The following 9 crystals of space group Ama2 were calculated with PBE in Quantum ESPRESSO, and the table gives their band gap, density and volume per atom.

```
crystal	band gap (eV)	density (g/cm³)	volume per atom (Å³)
TaW3	0.0	18.044	16.9
MnFeNiPd	0.0	8.659	13.2
NbV2In	0.0	7.701	16.7
NbV2Ga	0.0	7.338	15.0
NbV2Al	0.0	6.082	15.1
SnPb2S4	1.7	5.673	27.7
BaMgTe2O7	1.8	5.411	14.8
KLi2AuO2	1.6	4.886	16.0
MgZn2O3	1.6	3.737	15.0
```

The band gap and the density broadly move in opposite directions: a larger band gap usually comes with a lower density. BaMgTe2O7 and MgZn2O3 do not follow this tendency. BaMgTe2O7 has the larger band gap (1.8 eV against 1.6 eV), but its density (5.411 g/cm³) is higher than that of MgZn2O3 (3.737 g/cm³).

Splitting the table by whether the crystals contain oxygen gives mean densities of 4.678 g/cm³ for those 3 crystals and 8.916 g/cm³ for the others. The highest density in the table belongs to TaW3 (18.044 g/cm³), the lowest to MgZn2O3 (3.737 g/cm³). The density increases steadily along the series NbV2Al 6.082 g/cm³, NbV2Ga 7.338 g/cm³, NbV2In 7.701 g/cm³.

It is not shown here that all of these crystals are obtainable. Several may exist only on paper.